# Calculated maximum atomic spin moment, maximum gap near the Fermi level and substitution energy of point defects in crystals that contain zinc

The table below lists the maximum atomic spin moment, maximum gap near the Fermi level and substitution energy of 14 point defects in crystals that contain zinc, all calculated with HSE06 in the unnamed code.

```
crystal      crystal structure                      defect  max. spin moment of an atom (μB)  max. gap near the Fermi level (eV)  substitution energy (eV)
Cu2ZnSnS4                  I-4  Fe-doped, cell of 32 atoms                              3.53                                 1.4                     0.203
ZnGa2O4                 spinel  Se-doped, cell of 28 atoms                              0.37                                 2.0                     6.952
Mg2Zn2HgSe5              I-4m2   P-doped, cell of 50 atoms                              0.36                                 1.7                     3.476
ZnAg2I4                 Pmn2_1  Ga-doped, cell of 28 atoms                              0.29                                 1.4                     1.375
Zn2AlCuTe4               I-42m  Sn-doped, cell of 40 atoms                              0.14                                 0.8                     1.805
ZnGeAs2                  I-42d  Nb-doped, cell of 40 atoms                              0.69                                 1.2                     0.829
ZnCN2                    I-42d  Ga-doped, cell of 32 atoms                              0.65                                 1.9                     4.004
ZnAg2GeSe4                 I-4  As-doped, cell of 32 atoms                              0.31                                 0.7                     1.573
InGaZnO4                   R3m  Fe-doped, cell of 49 atoms                              4.08                                 2.8                     0.645
ZnSiN2                  Pna2_1  Sb-doped, cell of 32 atoms                              0.19                                 2.5                     6.696
ZnS                zinc blende  Mn-doped, cell of 32 atoms                              4.45                                 3.1                    -0.369
ZnGa2S4                  P-42m   P-doped, cell of 28 atoms                              0.47                                 1.8                     2.041
ZnTe               zinc blende  Mn-doped, cell of 32 atoms                              4.61                                 2.1                    -0.163
ZrZnN2                    P3m1  Ge-doped, cell of 36 atoms                              0.27                                 0.9                     4.266
```

The substitution energy is highest for Se-doped ZnGa2O4, at 6.952 eV, and lowest for Mn-doped ZnS, at -0.369 eV. The maximum atomic spin moment and the substitution energy tend to move in opposite directions: where the maximum atomic spin moment is larger, the substitution energy is usually lower. Se-doped ZnGa2O4 and Sn-doped Zn2AlCuTe4 go against this tendency. Se-doped ZnGa2O4 has the larger maximum atomic spin moment (0.37 μB against 0.14 μB), yet its substitution energy is higher: 6.952 eV against 1.805 eV. The defect energies are for neutral defects, with atoms exchanged with the pure elements.